### Crystals that contain silver: calculated bulk modulus and mean nearest-neighbour distance

Below are 6 crystals that contain silver. Their bulk modulus and mean nearest-neighbour distance come from PET-OMat-S calculations carried out in UPET 0.3.1.

| crystal | bulk modulus (GPa) | mean nearest-neighbour distance (Å) |
|---|---|---|
| Ag2SnTe3 (Cmc2_1) | 36 | 2.798 |
| Li4Ag2BiSb (P-4m2) | 42 | 2.899 |
| SrAl2Ag (P4/mmm) | 47 | 2.953 |
| CoAgAu4Sn6 (P3m1) | 69 | 2.764 |
| Co2Ag2SiGe3 (Pm) | 97 | 2.410 |
| ZrNbAg2 (Amm2) | 119 | 2.760 |

Among these crystals, Ag2SnTe3 has the lowest bulk modulus, 36 GPa, while that of ZrNbAg2 is highest, 119 GPa. A higher bulk modulus tends to go with a smaller mean nearest-neighbour distance in this table. The tendency does not hold for SrAl2Ag and Ag2SnTe3. Although SrAl2Ag has the higher bulk modulus, 47 GPa compared with 36 GPa, its mean nearest-neighbour distance of 2.953 Å is larger than the 2.798 Å of Ag2SnTe3.